### Computed lattice parameter c, Fermi velocity, density of states near the Fermi level and volume per atom for crystals of the WC type

The table below lists the lattice parameter c, Fermi velocity, density of states near the Fermi level and volume per atom of 12 crystals of the WC type, which I calculated with OFR2 in VASP.

```json
[
  {"crystal": "TiN", "c (Å)": 2.7007, "mean Fermi velocity (×10⁵ m/s)": 2.90, "DOS within 0.2 eV of the Fermi level (states/eV per atom)": 0.52, "volume per atom (Å³)": 9.71},
  {"crystal": "MoN", "c (Å)": 2.8401, "mean Fermi velocity (×10⁵ m/s)": 6.24, "DOS within 0.2 eV of the Fermi level (states/eV per atom)": 0.55, "volume per atom (Å³)": 10.04},
  {"crystal": "WN", "c (Å)": 2.8921, "mean Fermi velocity (×10⁵ m/s)": 7.08, "DOS within 0.2 eV of the Fermi level (states/eV per atom)": 0.51, "volume per atom (Å³)": 10.19},
  {"crystal": "TaC", "c (Å)": 2.8674, "mean Fermi velocity (×10⁵ m/s)": 3.65, "DOS within 0.2 eV of the Fermi level (states/eV per atom)": 0.84, "volume per atom (Å³)": 11.48},
  {"crystal": "NbC", "c (Å)": 2.8646, "mean Fermi velocity (×10⁵ m/s)": 3.61, "DOS within 0.2 eV of the Fermi level (states/eV per atom)": 0.83, "volume per atom (Å³)": 11.51},
  {"crystal": "InN", "c (Å)": 2.9171, "mean Fermi velocity (×10⁵ m/s)": 3.76, "DOS within 0.2 eV of the Fermi level (states/eV per atom)": 0.17, "volume per atom (Å³)": 13.11},
  {"crystal": "IrRu", "c (Å)": 4.3085, "mean Fermi velocity (×10⁵ m/s)": 5.49, "DOS within 0.2 eV of the Fermi level (states/eV per atom)": 0.89, "volume per atom (Å³)": 13.77},
  {"crystal": "PtRu", "c (Å)": 4.3718, "mean Fermi velocity (×10⁵ m/s)": 3.64, "DOS within 0.2 eV of the Fermi level (states/eV per atom)": 1.37, "volume per atom (Å³)": 14.29},
  {"crystal": "TiTe", "c (Å)": 3.6214, "mean Fermi velocity (×10⁵ m/s)": 1.99, "DOS within 0.2 eV of the Fermi level (states/eV per atom)": 0.31, "volume per atom (Å³)": 20.78},
  {"crystal": "ZrTe", "c (Å)": 3.8526, "mean Fermi velocity (×10⁵ m/s)": 2.70, "DOS within 0.2 eV of the Fermi level (states/eV per atom)": 0.15, "volume per atom (Å³)": 23.66},
  {"crystal": "LuTe", "c (Å)": 3.9388, "mean Fermi velocity (×10⁵ m/s)": 3.70, "DOS within 0.2 eV of the Fermi level (states/eV per atom)": 1.01, "volume per atom (Å³)": 26.77},
  {"crystal": "YTe", "c (Å)": 4.0060, "mean Fermi velocity (×10⁵ m/s)": 2.66, "DOS within 0.2 eV of the Fermi level (states/eV per atom)": 1.35, "volume per atom (Å³)": 28.63}
]
```

The volume per atom ranges from 9.71 Å³ for TiN to 28.63 Å³ for YTe. In general, the lattice parameter c is larger where the volume per atom is larger, though not in every case. The tendency does not hold for ZrTe and IrRu. The volume per atom of ZrTe is larger (23.66 Å³, against 13.77 Å³ for IrRu). Its lattice parameter c is smaller (3.8526 Å, against 4.3085 Å).